Crystals that contain nitrogen, with minimum direct gaps

This table holds calculated minimum direct gaps for 13 crystals that contain nitrogen. The method is rVV10, and the program is Quantum ESPRESSO 7.5. Before these calculations, the structures had been relaxed with r2SCAN. The mean atomic mass is read off the formula. It is not an output of the calculations.

| crystal | structure | minimum direct gap (eV) | mean atomic mass (u) |
|---|---|---|---|
| YGaIn2N4 | Pm | 0.6 | 55.54 |
| ScGaIn2N4 | Pm | 0.9 | 50.04 |
| AlGaIn2N4 | Pm | 0.6 | 47.80 |
| ScInN2 | P4/nmm | 0.6 | 46.95 |
| ZnGaNO | Pmc2_1 | 1.1 | 41.28 |
| RbN3 | R-3m | 3.9 | 31.87 |
| ZnAlNO | Pmc2_1 | 2.4 | 30.59 |
| ZnSiN2 | R3m | 0.8 | 30.37 |
| Sc3AlN4 | R-3m | 1.5 | 27.23 |
| AlGaB2N4 | Cm | 4.1 | 21.79 |
| KN3 | R-3m | 4.1 | 20.28 |
| NaN3 | R-3m | 4.3 | 16.25 |
| LiN3 | R-3m | 4.1 | 12.24 |

Crystals with a larger minimum direct gap mostly have a lower mean atomic mass. ScInN2 and ScGaIn2N4 are one counterexample. The minimum direct gap of ScGaIn2N4 (0.9 eV) is larger than that of ScInN2 (0.6 eV), but the mean atomic mass of ScGaIn2N4 (50.04 u) is higher than that of ScInN2 (46.95 u). Compare ZnGaNO with ZnSiN2 as well. The minimum direct gap is larger for ZnGaNO (1.1 eV) than for ZnSiN2 (0.8 eV), and still the mean atomic mass of ZnGaNO is higher: 41.28 u against 30.37 u. The minimum direct gap does not change monotonically down the group: LiN3 4.1 eV, NaN3 4.3 eV, KN3 4.1 eV, RbN3 3.9 eV. Of the crystals here, 4 contain indium. The minimum direct gap averages 0.7 eV among them and 2.9 eV among the rest. Not all of these crystals are necessarily makeable, and the calculations do not show which are. Some exist only on paper.